Listed below are 12 crystals that contain tungsten with their band gaps, as obtained from PBEsol calculations in Elk. The calculations used structures previously relaxed with PBE+D3(BJ). The mean atomic mass derives from the composition alone and was not part of the calculations.

| crystal | structure | band gap (eV) | mean atomic mass (u) |
|---|---|---|---|
| WTeSe | P6_3mc | 0.67 | 130.1 |
| WSe2 | P6_3/mmc | 0.83 | 113.9 |
| W2Se3S | P3m1 | 0.76 | 106.1 |
| WMoSe4 | P-6m2 | 0.75 | 99.3 |
| WMoSe4 | P-3m1 | 0.73 | 99.3 |
| WSeS | P6_3mc | 0.76 | 98.3 |
| WSeS | P-3m1 | 0.67 | 98.3 |
| WSeS | R3m | 0.79 | 98.3 |
| WMoSe2S2 | P3m1 | 0.68 | 83.6 |
| WS2 | CdI2 type | 0.00 | 82.7 |
| W3MoS8 | P-6m2 | 0.77 | 75.3 |
| WMoS4 | P-6m2 | 0.75 | 68.0 |

In this set, the band gap shows no clear dependence on the mean atomic mass. Across the table, the band gap ranges from 0.00 eV for WS2 to 0.83 eV for WSe2.